**Bulk modulus and estimated Vickers hardness in crystals of three elements**

With PBE+D3(BJ) in GPAW, we calculate the bulk modulus and estimated Vickers hardness of 8 crystals of three elements and list them below.

| crystal | bulk modulus (GPa) | estimated Vickers hardness (GPa) |
|---|---|---|
| GaIn3P4 (P-43m) | 70.5 | 5.3 |
| GaB3P4 (P-43m) | 139.0 | 16.7 |
| Al2AsP (R3m) | 80.5 | 6.6 |
| Al3AsP2 (I-4m2) | 83.3 | 6.7 |
| Al3SbAs2 (I-4m2) | 66.0 | 5.4 |
| Ga4AsP3 (P-43m) | 81.7 | 7.2 |
| Al3As2P (P3m1) | 78.0 | 6.4 |
| Al2SbAs (P-4m2) | 62.5 | 5.1 |

Of all entries, GaB3P4 shows the highest bulk modulus (139.0 GPa), while Al2SbAs shows the lowest bulk modulus (62.5 GPa). On the whole, the crystals with the higher bulk modulus also have the higher estimated Vickers hardness. Compare GaIn3P4 and Al3SbAs2. The bulk modulus of GaIn3P4 is higher, 70.5 GPa against 66.0 GPa, but its estimated Vickers hardness is lower: 5.3 GPa against 5.4 GPa. The mean bulk modulus comes to 97.1 GPa for the 3 crystals that contain gallium, against 74.1 GPa for the rest.